## Shear modulus, formation energy and minimum optical phonon frequency across crystals that contain chromium

We run r2SCAN calculations in the unnamed plane-wave code on 6 crystals that contain chromium and collect their shear modulus, formation energy and minimum optical phonon frequency in the table below.

```json
[
  {"crystal": "Nb5Cr4W", "structure": "P4/mmm", "shear modulus (GPa)": 57, "formation energy (eV/atom)": 0.153, "min. optical phonon at Γ (cm⁻¹)": 38},
  {"crystal": "Ta8Cr", "structure": "I4/mmm", "shear modulus (GPa)": 64, "formation energy (eV/atom)": 0.062, "min. optical phonon at Γ (cm⁻¹)": 76},
  {"crystal": "Cr3Si", "structure": "Pm-3n", "shear modulus (GPa)": 171, "formation energy (eV/atom)": -0.156, "min. optical phonon at Γ (cm⁻¹)": 222},
  {"crystal": "Ti2CrPt", "structure": "Heusler", "shear modulus (GPa)": 80, "formation energy (eV/atom)": -0.523, "min. optical phonon at Γ (cm⁻¹)": 206},
  {"crystal": "CrBiO3", "structure": "R32", "shear modulus (GPa)": 45, "formation energy (eV/atom)": -1.644, "min. optical phonon at Γ (cm⁻¹)": 87},
  {"crystal": "CsLiCrO4", "structure": "F-43m", "shear modulus (GPa)": 15, "formation energy (eV/atom)": -2.173, "min. optical phonon at Γ (cm⁻¹)": -38}
]
```

Cr3Si has the highest shear modulus in the table, 171 GPa, and CsLiCrO4 has the lowest, 15 GPa. The table shows a clear tendency. Crystals whose shear modulus is higher mostly have a minimum optical phonon frequency that is higher too. Compare Nb5Cr4W with CrBiO3. With 57 GPa against 45 GPa, Nb5Cr4W has the higher shear modulus, yet its minimum optical phonon frequency of 38 cm⁻¹ comes out lower than the 87 cm⁻¹ we find for CrBiO3. When a phonon frequency in the table shows up negative, read it as imaginary. An imaginary frequency means the crystal does not stay stable in this form.